Below are 7 point defects in crystals that contain potassium with their defect formation energy and outward shift of the neighbours. All values were calculated with PBE using Quantum ESPRESSO.

| crystal | crystal structure | defect | defect formation energy (eV) | mean outward shift of neighbours (Å) |
|---|---|---|---|---|
| KLaAl8 | C2/m | Al vacancy (site 3 of 4), cell of 29 atoms | 0.84 | -0.17 |
| KS | P-62m | S vacancy (site 2 of 2), cell of 35 atoms | 1.05 | -0.18 |
| KAgMo2C2 | P-6m2 | Mo vacancy, cell of 23 atoms | 2.20 | 0.19 |
| KNb2CuO6 | R32 | K vacancy, cell of 39 atoms | 2.27 | -0.09 |
| K2MgZnF6 | Fm-3m | Mg-on-K antisite, cell of 30 atoms | 2.42 | 0.00 |
| KLaTi2O6 | Amm2 | O vacancy (site 2 of 4), cell of 29 atoms | 4.49 | 0.03 |
| KNbO3 | Amm2 | O vacancy (6-fold site), cell of 29 atoms | 5.10 | 0.34 |

The outward shift of the neighbours ranges from -0.18 Å for the S vacancy in KS up to 0.34 Å for the O vacancy in KNbO3. On the whole, a larger outward shift of the neighbours goes along with a higher defect formation energy in this table. The Mo vacancy in KAgMo2C2 and the Mg-on-K antisite in K2MgZnF6 go against the trend. With 0.19 Å against 0.00 Å, the Mo vacancy in KAgMo2C2 has the larger outward shift of the neighbours, yet its defect formation energy of 2.20 eV is lower than the 2.42 eV of the Mg-on-K antisite in K2MgZnF6.